For 7 crystals of space group P3m1, the density and mean nearest-neighbour distance listed here were calculated with optB86b-vdW, using VASP. Only the mean atomic mass was not calculated, since it follows directly from the formula.

| crystal | density (g/cm³) | mean atomic mass (u) | mean nearest-neighbour distance (Å) |
|---|---|---|---|
| ZrTiSe2S2 | 4.54 | 60.19 | 2.54 |
| AgGaS2 | 5.33 | 60.43 | 2.45 |
| ZnPbTe2 | 6.03 | 131.94 | 2.77 |
| SiSeS | 3.87 | 46.37 | 2.39 |
| GeSeS | 4.75 | 61.22 | 2.52 |
| SnSeS | 5.17 | 76.58 | 2.67 |
| SiGe3 | 4.47 | 61.49 | 2.45 |

With 2.77 Å, ZnPbTe2 has the largest mean nearest-neighbour distance in the table, and SiSeS has the smallest, at 2.39 Å. Crystals with a higher mean atomic mass mostly have a larger mean nearest-neighbour distance as well.

An exception appears with SiGe3 and ZrTiSe2S2. Although SiGe3 has the higher mean atomic mass (61.49 u against 60.19 u), its mean nearest-neighbour distance of 2.45 Å is smaller than the 2.54 Å of ZrTiSe2S2. Going down the group in the series SiSeS 2.39 Å, GeSeS 2.52 Å, SnSeS 2.67 Å, the mean nearest-neighbour distance increases throughout.